### Calculated values of outward shift of the neighbours and maximum shift of a host atom: point defects in crystals that contain selenium

Calculated outward shift of the neighbours and maximum shift of a host atom are given below for 10 point defects in crystals that contain selenium. All values were obtained with PBE+D3(BJ) using GPAW.

```
crystal     crystal structure                                                defect  mean outward shift of neighbours (Å)  max. shift of a host atom (Å)
Ga4Te2SeS                P3m1                           S vacancy, cell of 31 atoms                                 −0.09                          0.102
WMoTeSe3                 P3m1     Mo-on-W antisite (next to 6 Se), cell of 36 atoms                                  0.00                          0.005
Al8Se5S3                 P3m1            Al vacancy (site 3 of 8), cell of 47 atoms                                 −0.68                          1.211
Ga2In2Se3S               P3m1            Se vacancy (site 2 of 3), cell of 31 atoms                                 −0.12                          0.368
NbWSe2S2                 P3m1             S vacancy (next to 3 W), cell of 23 atoms                                 −0.04                          0.043
TaNbSe3S                 P3m1                           S vacancy, cell of 23 atoms                                  0.19                          0.381
P4Se3S3                    Cm             S vacancy (3-fold site), cell of 29 atoms                                  0.01                          0.134
TiSnSe4                  P3m1                          Sn vacancy, cell of 23 atoms                                 −0.22                          1.247
Hf2TeSeS2                P3m1             S vacancy (site 2 of 4), cell of 35 atoms                                  0.25                          0.254
Ga3InSe2S2               P3m1  Ga vacancy (next to 1 Ga and 3 Se), cell of 31 atoms                                  0.20                          1.264
```

The outward shift of the neighbours is largest for the S vacancy in Hf2TeSeS2, at 0.25 Å, and smallest for the Al vacancy in Al8Se5S3, at −0.68 Å. Within this set, the maximum shift of a host atom and the outward shift of the neighbours vary largely independently of each other. The Sn vacancy in TiSnSe4 and the Ga vacancy in Ga3InSe2S2 are well matched in maximum shift of a host atom (1.247 Å, 1.264 Å) yet far apart in outward shift of the neighbours (−0.22 Å, 0.20 Å).